Results for crystals that contain oxygen: mean nearest-neighbour distance and band gap

Calculations with WC in GPAW 26.7.0 gave the mean nearest-neighbour distance and band gap listed here for 8 crystals that contain oxygen. The mean atomic mass followed directly from the chemical formula.

```
crystal            mean nearest-neighbour distance (Å)  mean atomic mass (u)  band gap (eV)
PbO (CsCl type)                                  2.734                   112           0.00
Ba2TaSnO6 (Fm-3m)                                2.209                    67           0.00
CdO (wurtzite)                                   2.181                    64           0.00
CaCo2O4 (spinel)                                 1.964                    32           0.96
LaYO3 (P-6m2)                                    2.321                    55           1.80
Li2NbVO6 (R3)                                    1.842                    25           2.58
LaYAl2O6 (P4/mmm)                                2.010                    38           3.11
NaScO2 (R-3m)                                    2.199                    25           4.03
```

On the whole, the mean atomic mass fell as the band gap rose, though not in every case. One exception was LaYO3: its band gap was larger than that of CaCo2O4 (1.80 eV against 0.96 eV), yet its mean atomic mass was higher (55 u against 32 u).